**Ionisation energy and mean nearest-neighbour distance of films with (100) faces**

The table below lists the ionisation energy and mean nearest-neighbour distance of 8 films with (100) faces, all calculated with PBEsol in GPAW.

```
crystal,crystal structure,film,ionisation energy (eV),mean nearest-neighbour distance (Å)
HfTiO4(100),P2_1,4.9 Å,7.371,1.9133
Al2AsP(100),Pmn2_1,7.9 Å,5.586,2.3671
GaInSe2(100),Pmn2_1,6.0 Å,5.418,2.4571
In2TeS(100),Pmn2_1,8.4 Å,5.354,2.6348
ZnP2(100),Pna2_1,4.6 Å,5.080,2.2172
AlGa2SbAs2(100),Pmn2_1,8.2 Å,4.962,2.4804
LiSbTe2(100),P-42_1m,11.0 Å,4.927,2.9058
BaCdAsF(100),P4/nmm,10.9 Å,3.596,2.6238
```

The mean nearest-neighbour distance ranges from 1.9133 Å for HfTiO4(100) up to 2.9058 Å for LiSbTe2(100). As a rule, though not without exceptions, a larger mean nearest-neighbour distance goes together with a lower ionisation energy in this table. GaInSe2(100) and ZnP2(100) go against this tendency. GaInSe2(100) has the larger mean nearest-neighbour distance (2.4571 Å against 2.2172 Å), yet its ionisation energy is higher: 5.418 eV against 5.080 eV. The same kind of reversal occurs for In2TeS(100) relative to AlGa2SbAs2(100). Here In2TeS(100) is the crystal with the larger mean nearest-neighbour distance, 2.6348 Å as opposed to 2.4804 Å, while its ionisation energy turns out to be higher than that of AlGa2SbAs2(100) (5.354 eV against 4.962 eV). A similar mean nearest-neighbour distance does not guarantee a similar ionisation energy. For In2TeS(100) and BaCdAsF(100) the mean nearest-neighbour distance is 2.6348 Å and 2.6238 Å, but the ionisation energy is 5.354 eV and 3.596 eV.